# Calculated band gaps of crystals of space group Cmcm

For 10 crystals of space group Cmcm, the table gives the band gaps as we calculate them with SCAN, using VASP. The crystal structures come from an earlier relaxation with r2SCAN. The formula alone gives the mean atomic mass, so this column is not a calculated result.

| crystal | band gap (eV) | mean atomic mass (u) |
|---|---|---|
| Ti3Co2Si3 | 0.00 | 43 |
| Pt6Si2Ge | 0.00 | 144 |
| CaSO4 | 6.82 | 23 |
| Ca2AuN | 0.00 | 73 |
| BiSbSe4 | 0.49 | 108 |
| K2WOF4 | 1.08 | 44 |
| Al3Sb2As | 0.00 | 67 |
| MgTi2O5 | 3.26 | 25 |
| Al2SiO5 | 6.52 | 20 |
| LaPd | 0.00 | 123 |

Crystals with a higher mean atomic mass mostly have a smaller band gap. BiSbSe4 and Ti3Co2Si3 go against this tendency. The mean atomic mass of BiSbSe4 is higher (108 u against 43 u), yet its band gap is larger (0.49 eV against 0.00 eV).